## Computed bulk modulus and maximum zone-centre phonon frequency without LO shift of crystals of space group Imm2

The following 15 crystals of space group Imm2 were calculated with MACE-MPA-0+D3(BJ) in MACE 0.3.16, and the table reports their bulk modulus and maximum zone-centre phonon frequency without LO shift. Of the quantities listed, the mean atomic mass is the one determined by the formula and not by the calculations.

<table>
<tr><th>crystal</th><th>mean atomic mass (u)</th><th>bulk modulus (GPa)</th><th>max. phonon at Γ, no LO shift (cm⁻¹)</th></tr>
<tr><td>TaNbN2</td><td>75.47</td><td>384.8</td><td>541</td></tr>
<tr><td>LaYAl2O6</td><td>37.78</td><td>193.4</td><td>750</td></tr>
<tr><td>Zr3Ge3N8</td><td>43.12</td><td>166.0</td><td>684</td></tr>
<tr><td>Al3PN2</td><td>23.32</td><td>153.7</td><td>623</td></tr>
<tr><td>Mg3Zn4O7</td><td>31.89</td><td>132.2</td><td>589</td></tr>
<tr><td>Al4GaP5</td><td>33.25</td><td>98.2</td><td>455</td></tr>
<tr><td>Al2GaB2As5</td><td>51.99</td><td>90.6</td><td>457</td></tr>
<tr><td>In2BP3</td><td>55.56</td><td>74.9</td><td>563</td></tr>
<tr><td>Al3BiAs2</td><td>73.30</td><td>69.8</td><td>345</td></tr>
<tr><td>Be4CdTe4S</td><td>69.09</td><td>64.1</td><td>535</td></tr>
<tr><td>Mo2TeS3</td><td>69.28</td><td>63.5</td><td>465</td></tr>
<tr><td>W2TeS3</td><td>98.58</td><td>58.3</td><td>424</td></tr>
<tr><td>In5Sb2As2P</td><td>99.84</td><td>51.1</td><td>315</td></tr>
<tr><td>CdHg4Te5</td><td>155.28</td><td>38.9</td><td>142</td></tr>
<tr><td>Cd4HgTe5</td><td>128.82</td><td>38.6</td><td>152</td></tr>
</table>

In general, the bulk modulus rises with the maximum zone-centre phonon frequency without LO shift, though not in every case. A case that does not fit is the comparison of Al3PN2 (maximum zone-centre phonon frequency without LO shift 623 cm⁻¹, bulk modulus 153.7 GPa) with TaNbN2 (maximum zone-centre phonon frequency without LO shift 541 cm⁻¹, bulk modulus 384.8 GPa), where the higher maximum zone-centre phonon frequency without LO shift is accompanied by a lower bulk modulus. Averaged over the 3 crystals that contain nitrogen, the bulk modulus is 234.8 GPa. The remaining crystals average 81.1 GPa. Of all entries, TaNbN2 shows the highest bulk modulus (384.8 GPa). At the other end stands Cd4HgTe5, with 38.6 GPa. TaNbN2 and Be4CdTe4S have nearly the same maximum zone-centre phonon frequency without LO shift (541 cm⁻¹ and 535 cm⁻¹) but clearly different bulk moduli (384.8 GPa and 64.1 GPa).